## Results for crystals with the fcc structure: transverse speed of sound, density, elastic constant C11 and longitudinal speed of sound

For 9 crystals with the fcc structure, the transverse speed of sound, density, elastic constant C11 and longitudinal speed of sound were calculated with rev-vdW-DF2 using CP2K, and the table gives the results.

| crystal | transverse speed of sound (km/s) | density (g/cm³) | C11 (GPa) | longitudinal speed of sound (km/s) |
|---|---|---|---|---|
| Au | 1.1 | 18.6 | 176 | 3.2 |
| Pt | 1.7 | 20.9 | 327 | 4.1 |
| Hf | 1.9 | 13.4 | 142 | 3.6 |
| Pd | 2.1 | 11.7 | 219 | 4.6 |
| Cu | 2.4 | 8.8 | 186 | 5.0 |
| Re | 3.0 | 20.9 | 575 | 5.5 |
| Al | 3.1 | 2.7 | 103 | 6.3 |
| Tc | 3.6 | 11.3 | 452 | 6.7 |
| Mn | 3.8 | 8.5 | 392 | 7.3 |

In most pairs, the crystal with the higher density has the lower transverse speed of sound. Compare Re with Hf: the density is 20.9 g/cm³ against 13.4 g/cm³, while the transverse speed of sound is 3.0 km/s against 1.9 km/s, so Re has the higher transverse speed of sound despite the higher density.